**Computed layer spacing and electron affinity for sheets that contain hafnium**

The table lists the layer spacing and electron affinity of 12 sheets that contain hafnium, which we calculate with r2SCAN+D3(BJ) in VASP.

| crystal | form | layer spacing (Å) | electron affinity (eV) |
|---|---|---|---|
| HfS3 | 2 layers | 8.902 | 4.747 |
| Hf3Te2Se2S2 | 2 layers | 6.489 | 4.939 |
| ZrHf4Se10 | 2 layers | 6.219 | 5.046 |
| ZrHf3Se8 | 2 layers | 6.215 | 5.056 |
| HfS2 | 2 layers | 5.898 | 5.094 |
| HfSeS | 3 layers | 6.115 | 5.124 |
| Zr2Hf3S10 | 2 layers | 5.883 | 5.239 |
| ZrHf2TiSe8 | 2 layers | 6.169 | 5.290 |
| Zr2HfTiSe8 | 2 layers | 6.165 | 5.380 |
| Hf2TiSe3S3 | 2 layers | 6.026 | 5.469 |
| Hf2SnS6 | 2 layers | 5.950 | 5.524 |
| Zr2HfSnS8 | 2 layers | 5.925 | 5.579 |

With 8.902 Å, HfS3 tops the table in layer spacing, and Zr2Hf3S10 comes last with 5.883 Å. Crystals with a larger layer spacing tend to have a smaller electron affinity, although the trend is not strict. Zr2HfTiSe8 departs from this trend: its layer spacing is larger than that of HfS2 (6.165 Å against 5.898 Å), yet its electron affinity is larger (5.380 eV against 5.094 eV). Hf2TiSe3S3 also departs from the trend. It has the larger layer spacing (6.026 Å against 5.883 Å for Zr2Hf3S10), yet its electron affinity is larger (5.469 eV against 5.239 eV).